Crystals of space group P-4m2 with their computed basal-plane lattice thermal conductivities at 300 K

We calculated the basal-plane lattice thermal conductivities at 300 K for 9 crystals of space group P-4m2 using PBEsol in VASP, and the results are gathered in the table. The mean atomic mass column is derived from the formula and is not a computed property.

```
crystal,basal-plane lattice thermal conductivity at 300 K (W/(m K)),mean atomic mass (u)
HgZnTe2,2.8,130.29
InAlSb2,14.1,96.33
GaAlSb2,33.9,85.06
In2AsP,37.6,83.88
Ga2AsP,39.8,61.34
Zn2SeS,19.0,60.45
MgBeSe2,24.3,47.81
Al2AsP,53.5,39.96
ScGa5N6,89.4,39.80
```

As a rough rule in this set, the higher the mean atomic mass, the lower the basal-plane lattice thermal conductivity at 300 K, with some pairs breaking the pattern. The trend does not hold for GaAlSb2 compared with Zn2SeS. Although GaAlSb2 has the higher mean atomic mass, 85.06 u against 60.45 u, its basal-plane lattice thermal conductivity at 300 K of 33.9 W/(m K) is higher than the 19.0 W/(m K) of Zn2SeS. The highest basal-plane lattice thermal conductivity at 300 K in the table belongs to ScGa5N6, at 89.4 W/(m K). At the other end, HgZnTe2 has the lowest basal-plane lattice thermal conductivity at 300 K, at 2.8 W/(m K).